The values in the table were obtained from PET-OMat-S calculations in UPET and cover the volume per atom, Poisson's ratio and transverse speed of sound of 18 crystals that contain scandium.

```
crystal                volume per atom (Å³)  Poisson's ratio  transverse speed of sound (km/s)
LiScC2 (P4/nmm)                       10.79            0.203                             4.992
Y3Sc4AlN8 (Pm)                        12.50            0.215                             4.849
Y2Sc2AlInN6 (Cm)                      12.45            0.218                             4.360
ScAl2GaN4 (R-3m)                       9.55            0.226                             5.488
MgSc2V2Cd (Cmmm)                      19.77            0.227                             2.846
LiScCoH5 (P4/nmm)                      8.28            0.230                             3.471
ScNiSb (half-Heusler)                 18.94            0.231                             3.220
Y2Sc3AlN6 (Cm)                        12.29            0.231                             4.767
YSc3AlInN6 (Cm)                       11.94            0.236                             4.490
LiScS2 (R-3m)                         18.00            0.238                             3.593
ScAl2InN4 (R3m)                       10.34            0.248                             4.831
Sc2AlGa2N5 (R3m)                      10.22            0.274                             4.480
Mg2ScSe3F (P-6m2)                     18.81            0.287                             2.877
Sc2FeSbO6 (Cm)                        16.60            0.302                             2.611
ScHfSn (P4/nmm)                       23.43            0.312                             2.026
ScZnCu (Cmcm)                         16.39            0.315                             2.534
Li2Sc2Sn (P4/mbm)                     20.18            0.339                             2.138
ScCoH2 (Pmmm)                          9.37            0.402                             2.218
```

Across the table, the transverse speed of sound was generally lower for crystals whose Poisson's ratio was higher. Comparing ScAl2InN4 with MgSc2V2Cd went against the tendency: the Poisson's ratio of ScAl2InN4 was higher (0.248 against 0.227), yet its transverse speed of sound was higher (4.831 km/s against 2.846 km/s). Of the crystals in the table, ScCoH2 had the highest Poisson's ratio, at 0.402, and LiScC2 the lowest Poisson's ratio, at 0.203.